Results for point defects in crystals that contain germanium: maximum shift of a host atom, gap between filled and empty levels and outward shift of the neighbours

Listed below are 6 point defects in crystals that contain germanium with their maximum shift of a host atom, gap between filled and empty levels and outward shift of the neighbours, as obtained from r2SCAN calculations in GPAW.

```json
[
  {"crystal": "GeSiC2", "crystal structure": "P-4m2", "defect": "Ge-on-C antisite (next to 2 Ge and 2 Si), cell of 32 atoms", "max. shift of a host atom (Å)": 0.3, "gap between filled and empty levels (eV)": 0.38, "mean outward shift of neighbours (Å)": 0.24},
  {"crystal": "Si3GeO8", "crystal structure": "C2", "defect": "Ge-on-Si antisite (site 1 of 2), cell of 24 atoms", "max. shift of a host atom (Å)": 0.2, "gap between filled and empty levels (eV)": 5.14, "mean outward shift of neighbours (Å)": 0.12},
  {"crystal": "Si13Ge3", "crystal structure": "R3m", "defect": "Si-on-Ge antisite (site 3 of 3), cell of 32 atoms", "max. shift of a host atom (Å)": 0.0, "gap between filled and empty levels (eV)": 0.67, "mean outward shift of neighbours (Å)": -0.03},
  {"crystal": "SiGe3", "crystal structure": "P-6m2", "defect": "Ge vacancy (site 3 of 3), cell of 31 atoms", "max. shift of a host atom (Å)": 0.2, "gap between filled and empty levels (eV)": 0.00, "mean outward shift of neighbours (Å)": -0.12},
  {"crystal": "Si3Ge", "crystal structure": "P3m1", "defect": "Si vacancy (next to 3 Ge and 1 Si), cell of 35 atoms", "max. shift of a host atom (Å)": 0.2, "gap between filled and empty levels (eV)": 0.00, "mean outward shift of neighbours (Å)": -0.13},
  {"crystal": "InCuGeSe4", "crystal structure": "I-4", "defect": "In vacancy, cell of 34 atoms", "max. shift of a host atom (Å)": 0.2, "gap between filled and empty levels (eV)": 0.00, "mean outward shift of neighbours (Å)": -0.18}
]
```

The outward shift of the neighbours and the gap between filled and empty levels largely increase together: the larger the gap between filled and empty levels, the larger the outward shift of the neighbours in most cases. An exception to this tendency is the Ge-on-Si antisite in Si3GeO8: its gap between filled and empty levels is larger than that of the Ge-on-C antisite in GeSiC2 (5.14 eV against 0.38 eV), yet its outward shift of the neighbours is smaller (0.12 Å against 0.24 Å).